The distance to the site's neighbours and change in volume per atom reported here for 15 point defects in crystals that contain gallium are calculated values. I obtained them with PBE+D3(BJ), as implemented in the unnamed code, and list them in the table.

| crystal | crystal structure | defect | mean distance to neighbours (Å) | change in volume (%) |
|---|---|---|---|---|
| Ga3InTe2Se2 | P3m1 | 11.1% Sn | 2.68 | 0.1 |
| GaIn3Se3S | P3m1 | Sb-doped, cell of 32 atoms | 2.82 | 0.9 |
| Ga3InSe4 | P3m1 | 8.33% Sn | 2.68 | 1.3 |
| GaSe | P6_3/mmc | 25% Bi | 2.81 | 4.1 |
| GaS | R-3m | Cl-doped, +2.4% biaxial strain in the (0001) plane, cell of 64 atoms | 2.56 | −0.2 |
| GaIn3Se4 | P3m1 | Sn-doped, cell of 32 atoms | 2.77 | 1.7 |
| Ga8Te2Se3S3 | P3m1 | Fe-doped, cell of 48 atoms | 2.50 | −1.0 |
| Al2Ga2Se3S | P3m1 | Cl-doped, cell of 48 atoms | 2.54 | −0.2 |
| Ga3InSe3S | P3m1 | 8.33% Cd | 2.59 | 0.5 |
| Ga3InTeSe3 | P3m1 | Sn-doped, cell of 32 atoms | 2.67 | 1.4 |
| GaInS2 | P-6m2 | 6.25% Br | 2.86 | 2.3 |
| Ga2TeSe | R3m | 25% As, −0.5% biaxial strain in the (0001) plane | 2.45 | −3.1 |
| Ga3InS4 | P3m1 | Pb-doped, cell of 32 atoms | 2.69 | 1.2 |
| GaCuS2 | Pmn2_1 | As-doped, cell of 32 atoms | 2.38 | 0.8 |
| Ga4TeSe3 | P3m1 | Br-doped, +2.4% biaxial strain in the (0001) plane, cell of 32 atoms | 2.77 | 0.7 |

In this set, the change in volume per atom is largest for GaSe with 25% Bi and smallest for Ga2TeSe with 25% As, at 4.1 % and −3.1 % respectively. Crystals with a larger change in volume per atom tend to have a larger distance to the site's neighbours as well, although the trend is not strict. An exception is Sn-doped Ga3InTeSe3: its change in volume per atom of 1.4 % is larger than that of Br-doped Ga4TeSe3 (0.7 %), but its distance to the site's neighbours is smaller, 2.67 Å compared with 2.77 Å. Of the crystals in the table, 5 contain tellurium. Their change in volume per atom averages −0.4 %, against 1.2 % for all others.